## A table of lattice parameter a and elastic constant C12 for crystals of the Cu3Au type

Using PBEsol in Quantum ESPRESSO, we calculated the lattice parameter a and elastic constant C12 of 10 crystals of the Cu3Au type, and the results are listed below.

| crystal | a (Å) | C12 (GPa) |
|---|---|---|
| ZrAl3 | 4.0690 | 69.3 |
| ScPd3 | 3.9441 | 139.4 |
| Pd3Pb | 4.0359 | 134.9 |
| Ti3Sn | 4.1106 | 120.6 |
| LaTl3 | 4.7871 | 42.3 |
| CaPb3 | 4.8663 | 34.6 |
| Ag3Au | 4.0558 | 121.3 |
| Pt3Pb | 4.0620 | 180.7 |
| Ni3Pb | 3.7446 | 134.6 |
| HfRh3 | 3.8925 | 195.1 |

For elastic constant C12, the extremes are HfRh3 (195.1 GPa), with the highest value, and CaPb3 (34.6 GPa), with the lowest value. On the whole, lattice parameter a and elastic constant C12 pull in opposite directions here: where the lattice parameter a is larger, the elastic constant C12 is usually lower. Exceptions exist. For Pt3Pb, the lattice parameter a is 4.0620 Å and the elastic constant C12 180.7 GPa, for Ni3Pb they are 3.7446 Å and 134.6 GPa, so the lattice parameter a of Pt3Pb is larger while its elastic constant C12 is higher. The lattice parameter a of ZrAl3 is 4.0690 Å, almost the same as the 4.0620 Å of Pt3Pb. Their elastic constant C12 values are clearly apart, though, at 69.3 GPa and 180.7 GPa. Moving one element down its group gives the series Ni3Pb 134.6 GPa, Pd3Pb 134.9 GPa, Pt3Pb 180.7 GPa. The elastic constant C12 increases at each step.